# Calculated density and mean nearest-neighbour distance of crystals that contain niobium

The following table contains calculated values of the density and mean nearest-neighbour distance for 11 crystals that contain niobium. The calculations were performed in the chgnet package with CHGNet 0.3.0+D3(BJ). It should be kept in mind that the mean atomic mass follows from the composition and was not calculated.

\begin{tabular}{lrrrr}
\hline
crystal & structure & mean atomic mass (u) & density (g/cm³) & mean nearest-neighbour distance (Å) \\
\hline
TaNb3N4 & Pmm2 & 64.46 & 9.893 & 2.2219 \\
KNbO3 & P4mm & 36.00 & 4.482 & 2.1110 \\
ScNbO4 & Cmmm & 33.64 & 4.637 & 2.0156 \\
LuNbO4 & C2/c & 55.31 & 7.741 & 1.9647 \\
Li2TaNbO6 & R3 & 38.37 & 5.739 & 1.9513 \\
LiNbO3 & R-3 & 29.57 & 4.419 & 1.9466 \\
NbF5 & I4/m & 31.32 & 3.599 & 1.9253 \\
TaNbO5 & Pmm2 & 50.55 & 5.923 & 1.8953 \\
TaNbO5 & P2\_1/m & 50.55 & 5.922 & 1.8939 \\
Nb2O5 & Cmcm & 37.97 & 4.333 & 1.8899 \\
LaNbSi2O8 & I-4m2 & 34.66 & 4.794 & 1.7481 \\
\hline
\end{tabular}

The density ranges from 3.599 g/cm³ for NbF5 to 9.893 g/cm³ for TaNb3N4. A tendency is apparent: where the density is higher, the mean atomic mass is usually higher as well. One exception is ScNbO4, compared with Nb2O5. Although the density of ScNbO4 is higher (4.637 g/cm³ against 4.333 g/cm³), its mean atomic mass (33.64 u) is lower than that of Nb2O5 (37.97 u). Nb2O5 is less dense than ScNbO4 although its atoms are heavier. The reason is that they take up more room, with a volume per atom of 14.55 Å³ against 12.05 Å³.